Computed maximum atomic spin moment, mean nearest-neighbour distance, work function and density of states near the Fermi level for films that contain ruthenium

What follows are the calculated maximum atomic spin moment, mean nearest-neighbour distance, work function and density of states near the Fermi level of 11 films that contain ruthenium. The method was PBEsol, and the program was the unnamed code.

| crystal | crystal structure | film | max. spin moment of an atom (μB) | mean nearest-neighbour distance (Å) | work function (eV) | DOS within 0.2 eV of the Fermi level (states/eV per atom) |
|---|---|---|---|---|---|---|
| Th2Co3RuAs4(100) | – | 8 Å, Ru at the surface | 0.27 | 2.43 | 3.955 | 0.64 |
| Al6CoNiRu4(010) | Cmmm | 18.5 Å | 0.34 | 2.51 | 4.874 | 0.64 |
| LiZn2Ru(100) | – | 7 Å, Li at the surface | 0.35 | 2.52 | 3.550 | 0.62 |
| Zn2CdRu(100) | – | 7 Å, Cd at the surface | 0.41 | 2.59 | 4.560 | 0.61 |
| Ta10CoRuMo8(110) | – | 9 Å, Ru at the surface | 0.70 | 2.66 | 4.749 | 0.80 |
| Zn2AgRu(100) | – | 7 Å, Ag at the surface | 0.73 | 2.58 | 4.592 | 0.68 |
| TiAl9Co8Ru2(101) | – | 11 Å, Ti at the surface | 1.32 | 2.42 | 4.019 | 0.66 |
| CoRh2Ru(100) | – | 8 Å, Ru at the surface | 1.42 | 2.53 | 5.355 | 1.53 |
| CoCu3Ru(100) | – | 7 Å, Ru at the surface | 1.50 | 2.41 | 4.960 | 0.93 |
| Co6Ru(100) | C2/m | 7.8 Å | 1.74 | 2.40 | 4.542 | 1.50 |
| Co3IrRu2(10-10) | P-3m1 | 4.5 Å | 1.76 | 2.43 | 4.729 | 1.43 |

The density of states near the Fermi level and the maximum atomic spin moment mostly move together. A higher density of states near the Fermi level usually comes with a larger maximum atomic spin moment. The tendency does not hold for Th2Co3RuAs4(100) and Zn2CdRu(100). Of the two, Th2Co3RuAs4(100) has the higher density of states near the Fermi level, at 0.64 states/eV per atom compared with 0.61 states/eV per atom. But its maximum atomic spin moment of 0.27 μB is smaller than the 0.41 μB of Zn2CdRu(100). The maximum atomic spin moment is largest for Co3IrRu2(10-10) (1.76 μB) and smallest for Th2Co3RuAs4(100) (0.27 μB).